Below are formation energies of 9 crystals that contain gallium, calculated with PBEsol using SIESTA. Mean atomic masses come straight from the formulas, not from the calculations.

| crystal | structure | mean atomic mass (u) | formation energy (eV/atom) |
|---|---|---|---|
| GaRu2 | P6/mmm | 90.62 | 0.1709 |
| AlGaIn2Te4 | I422 | 104.59 | -0.1235 |
| GaIn4As2P3 | I-4m2 | 77.18 | -0.2144 |
| Li4GaAu2Pb | R3m | 87.33 | -0.4494 |
| YGa | Cmcm | 79.31 | -0.7112 |
| ScGaN2 | P4/nmm | 35.67 | -1.3255 |
| GaAl3N4 | P3m1 | 25.84 | -1.4128 |
| Y2ScGaN4 | Cm | 43.56 | -1.6239 |
| YSc2GaSiO8 | Cm | 31.12 | -3.0772 |

On the whole, mean atomic mass follows formation energy: where the formation energy is higher, the mean atomic mass tends to be higher. Compare GaRu2 with AlGaIn2Te4. GaRu2 has the higher formation energy, 0.1709 eV/atom against -0.1235 eV/atom, and still its mean atomic mass of 90.62 u is lower than the 104.59 u of AlGaIn2Te4. The formation energy is highest for GaRu2 and lowest for YSc2GaSiO8, at 0.1709 eV/atom and -3.0772 eV/atom respectively. Such calculations leave open whether all of these crystals can be made, since some exist only on paper.